Minimum direct gap and mean nearest-neighbour distance for a set of sheets that contain indium

Calculations with RPBE, carried out in GPAW, yielded the minimum direct gap and mean nearest-neighbour distance of the 6 sheets that contain indium shown in the table.

```
crystal  minimum direct gap (eV)  mean nearest-neighbour distance (Å)
InSe                        1.36                                2.704
InSbSe3                     1.24                                2.812
ScInS3                      1.20                                2.489
ScInSe3                     0.76                                2.627
InTe                        1.26                                2.881
ScInTe3                     0.54                                2.851
```

With 2.881 Å, the mean nearest-neighbour distance of InTe is the largest in the table. That of ScInS3, 2.489 Å, is the smallest. The minimum direct gap and the mean nearest-neighbour distance vary largely independently of each other in the table.